Crystals with the rock-salt structure compared by density and volume per atom

Using BLYP+D4 in VASP, we computed the density and volume per atom of 16 crystals with the rock-salt structure. The table summarizes what came out. Unlike the other columns, the mean atomic mass needs no calculation, since the formula alone determines it.

```json
[
  {"crystal": "PbTe", "mean atomic mass (u)": 167.40, "density (g/cm³)": 7.49, "volume per atom (Å³)": 37.12},
  {"crystal": "HgTe", "mean atomic mass (u)": 164.09, "density (g/cm³)": 9.46, "volume per atom (Å³)": 28.81},
  {"crystal": "PbSe", "mean atomic mass (u)": 143.09, "density (g/cm³)": 7.49, "volume per atom (Å³)": 31.73},
  {"crystal": "SnTe", "mean atomic mass (u)": 123.16, "density (g/cm³)": 6.25, "volume per atom (Å³)": 32.71},
  {"crystal": "InTe", "mean atomic mass (u)": 121.21, "density (g/cm³)": 6.50, "volume per atom (Å³)": 30.95},
  {"crystal": "PbS", "mean atomic mass (u)": 119.63, "density (g/cm³)": 6.91, "volume per atom (Å³)": 28.76},
  {"crystal": "TlF", "mean atomic mass (u)": 111.69, "density (g/cm³)": 7.87, "volume per atom (Å³)": 23.57},
  {"crystal": "WC", "mean atomic mass (u)": 97.93, "density (g/cm³)": 15.44, "volume per atom (Å³)": 10.53},
  {"crystal": "TaC", "mean atomic mass (u)": 96.48, "density (g/cm³)": 14.14, "volume per atom (Å³)": 11.33},
  {"crystal": "BaS", "mean atomic mass (u)": 84.70, "density (g/cm³)": 4.18, "volume per atom (Å³)": 33.65},
  {"crystal": "InP", "mean atomic mass (u)": 72.90, "density (g/cm³)": 5.73, "volume per atom (Å³)": 21.13},
  {"crystal": "SrO", "mean atomic mass (u)": 51.81, "density (g/cm³)": 4.90, "volume per atom (Å³)": 17.55},
  {"crystal": "CoO", "mean atomic mass (u)": 37.47, "density (g/cm³)": 6.54, "volume per atom (Å³)": 9.52},
  {"crystal": "FeO", "mean atomic mass (u)": 35.92, "density (g/cm³)": 6.02, "volume per atom (Å³)": 9.91},
  {"crystal": "TiC", "mean atomic mass (u)": 29.94, "density (g/cm³)": 4.91, "volume per atom (Å³)": 10.13},
  {"crystal": "NaCl", "mean atomic mass (u)": 29.22, "density (g/cm³)": 2.17, "volume per atom (Å³)": 22.40}
]
```

The table shows a positive tendency between mean atomic mass and volume per atom. A higher mean atomic mass mostly comes with a larger volume per atom. A counterexample: HgTe (mean atomic mass 164.09 u, volume per atom 28.81 Å³) and BaS (mean atomic mass 84.70 u, volume per atom 33.65 Å³). The mean atomic mass of HgTe is higher, yet its volume per atom is smaller. Take PbS 28.76 Å³, PbSe 31.73 Å³, PbTe 37.12 Å³. Here one element steps down its group each time, and the volume per atom goes up every time.